## Computed band gap and electron affinity for films that contain tellurium

Using VASP, the band gap and electron affinity of 6 films that contain tellurium were calculated with PBE. The results are tabulated below. Structural relaxation had been carried out separately, with LDA, prior to these calculations.

| crystal | crystal structure | film | band gap (eV) | electron affinity (eV) |
|---|---|---|---|---|
| InTlTe2(101) | I4/mcm | 5.4 Å | 1.0 | 3.89 |
| InCuTe2(110) | I-42d | 6.5 Å | 0.2 | 4.51 |
| Pb2TeSe(11-20) | R-3m | 8.8 Å | 0.9 | 3.77 |
| Pb3TeSeS(11-20) | P3m1 | 8.6 Å | 1.0 | 3.59 |
| Cs2TeCl6(111) | Fm-3m | 5.8 Å | 2.6 | 3.32 |
| Ge2SnTe2Se(11-20) | P3m1 | 4.1 Å | 0.6 | 3.87 |

Crystals with a larger electron affinity mostly have a smaller band gap. One exception is given by InTlTe2(101) and Pb2TeSe(11-20), with values of electron affinity of 3.89 eV and 3.77 eV and values of band gap of 1.0 eV and 0.9 eV. Here the crystal with the larger electron affinity, InTlTe2(101), has the larger band gap. Of the listed crystals, Cs2TeCl6(111) has the largest band gap, at 2.6 eV, and InCuTe2(110) the smallest, at 0.2 eV.